## Crystals with the zinc-blende structure: Fermi velocity, lattice parameter a and density

The table below gives the Fermi velocity, lattice parameter a and density of 7 crystals with the zinc-blende structure, calculated with LAK in VASP.

| crystal | mean Fermi velocity (×10⁵ m/s) | a (Å) | density (g/cm³) |
|---|---|---|---|
| NaAs | 2.44 | 6.555 | 2.309 |
| VN | 2.46 | 4.463 | 4.854 |
| PdSb | 7.71 | 6.119 | 6.614 |
| TaGe | 4.30 | 5.910 | 8.157 |
| PtSb | 7.94 | 6.059 | 9.463 |
| HfN | 7.90 | 4.918 | 10.748 |
| TaC | 7.96 | 4.850 | 11.235 |

At 7.96 ×10⁵ m/s, the Fermi velocity of TaC exceeds that of every other entry, and at 2.44 ×10⁵ m/s, the Fermi velocity of NaAs is below all the rest. As a rule, though not without exceptions, the crystals with a higher Fermi velocity are also those with a higher density. PdSb and TaGe illustrate an exception: the Fermi velocity of PdSb (7.71 ×10⁵ m/s) is higher than that of TaGe (4.30 ×10⁵ m/s), but the density of PdSb (6.614 g/cm³) is lower than that of TaGe (8.157 g/cm³).